We calculated the lattice parameter a, formation energy and density of 15 crystals of space group R32 that contain oxygen with SevenNet-l3i5+D3(BJ) in SevenNet, and the table collects the results. The formula alone fixes the mean atomic mass, so this column is not a calculated result.

```
crystal	mean atomic mass (u)	a (Å)	formation energy (eV/atom)	density (g/cm³)
SrSnBi2O6	72.0	6.1361	-1.56	7.222
ZrIn2PbO6	62.4	5.8368	-1.82	7.596
NaLiBi2O6	54.4	5.6395	-1.21	6.960
LuYSc2O6	45.0	5.6191	-3.54	6.037
YGaO3	41.3	5.4451	-2.64	5.605
BaAl2PbO6	49.4	5.4141	-2.29	7.210
NaLiTa2O6	48.8	5.3715	-2.70	7.124
YAlO3	32.8	5.3673	-3.17	4.755
BaAl2SnO6	40.6	5.3620	-2.42	6.042
BaZrAl2O6	37.9	5.3583	-2.94	5.774
LaYAl2O6	37.8	5.3335	-3.40	5.922
LaScAl2O6	33.4	5.2627	-3.30	5.400
CaZrAl2O6	28.1	5.2208	-3.14	4.752
AlInO3	38.0	5.2162	-2.29	5.886
KBe2BO3F2	17.1	4.4418	-2.88	2.404
```

The highest formation energy belongs to NaLiBi2O6, at -1.21 eV/atom. The lowest belongs to LuYSc2O6, at -3.54 eV/atom. The formation energy and the mean atomic mass tend to rise together: a higher formation energy usually means a higher mean atomic mass.

The tendency does not hold for KBe2BO3F2 and LuYSc2O6. Although KBe2BO3F2 has the higher formation energy, -2.88 eV/atom compared with -3.54 eV/atom, its mean atomic mass of 17.1 u is lower than the 45.0 u of LuYSc2O6. AlInO3 and NaLiTa2O6 form a further exception: AlInO3 has the higher formation energy (-2.29 eV/atom against -2.70 eV/atom), yet its mean atomic mass of 38.0 u is lower than the 48.8 u of NaLiTa2O6.